### Table of Debye temperature and density for crystals that contain phosphorus

The table below lists Debye temperature and density for 16 crystals that contain phosphorus, all calculated with MACE-MPA-0 in MACE.

```
crystal	structure	elastic Debye temperature (K)	density (g/cm³)
AlGa4P5	I-4	407.1	3.67
NaSrIn3P4	P-43m	183.6	3.77
Zn3SiGe2P6	C2	372.1	3.79
AlGaPN	Cm	468.0	3.83
AlGa2AsP2	P3m1	383.9	3.87
GaIn3P4	Amm2	299.5	4.42
Al2In2SbAs2P	Pmm2	273.6	4.52
Ga3P2N	Cmc2_1	375.1	4.56
SrZn2AsP	P3m1	301.8	4.90
In2AsP	P-4m2	243.3	4.96
GaP	rock salt	430.8	4.97
GaIn4Sb4P	Cm	199.3	5.34
In6As4PN	Pm	233.3	5.43
Cd2PI	R-3m	166.2	6.07
BaTaPO2	P4/mmm	372.0	7.18
TaNb7P8	Fmm2	527.6	7.23
```

In this set the density is highest for TaNb7P8 (7.23 g/cm³) and lowest for AlGa4P5 (3.67 g/cm³). The Debye temperature gives little guide to the density here.